### Young's modulus, heat capacity at 300 K and density of states near the Fermi level of crystals that contain nickel

I ran PBEsol calculations in VASP 6.6.1 for 10 crystals that contain nickel and collected their Young's modulus, heat capacity at 300 K and density of states near the Fermi level in the table below. Mean atomic masses are taken from the formulas, not from the calculations.

| crystal | structure | Young's modulus (GPa) | mean atomic mass (u) | isobaric heat capacity at 300 K (J/(K·mol of atoms)) | DOS within 0.2 eV of the Fermi level (states/eV per atom) |
|---|---|---|---|---|---|
| MgNi3B | Pm-3m | 141.3 | 42 | 21.5 | 0.75 |
| InNi | CsCl type | 122.4 | 87 | 25.4 | 0.45 |
| NiCu2 | Immm | 189.7 | 62 | 24.1 | 0.56 |
| ZrHfNi4Si4 | Cmmm | 229.1 | 62 | 22.3 | 0.53 |
| NiGe2 | fluorite | 94.9 | 68 | 24.4 | 0.37 |
| MgInNi2 | Heusler | 116.3 | 64 | 24.3 | 0.58 |
| NiSi2 | fluorite | 141.0 | 38 | 21.9 | 0.29 |
| AlNiCu2 | F-43m | 115.3 | 53 | 23.8 | 0.40 |
| Ni4W | I4/m | 283.2 | 84 | 24.0 | 0.91 |
| NbGaNi2 | Heusler | 123.0 | 70 | 24.9 | 0.60 |

- Sorting the table by mean atomic mass puts most crystals in a similar order by heat capacity at 300 K, so a higher mean atomic mass usually means a higher heat capacity at 300 K.
- I find that Ni4W and NiGe2 break the tendency. Ni4W has the higher mean atomic mass (84 u to 68 u), while its heat capacity at 300 K, 24.0 J/(K·mol of atoms), is lower than that of NiGe2, 24.4 J/(K·mol of atoms).
- I find the highest heat capacity at 300 K for InNi, 25.4 J/(K·mol of atoms), and the lowest heat capacity at 300 K for MgNi3B, 21.5 J/(K·mol of atoms).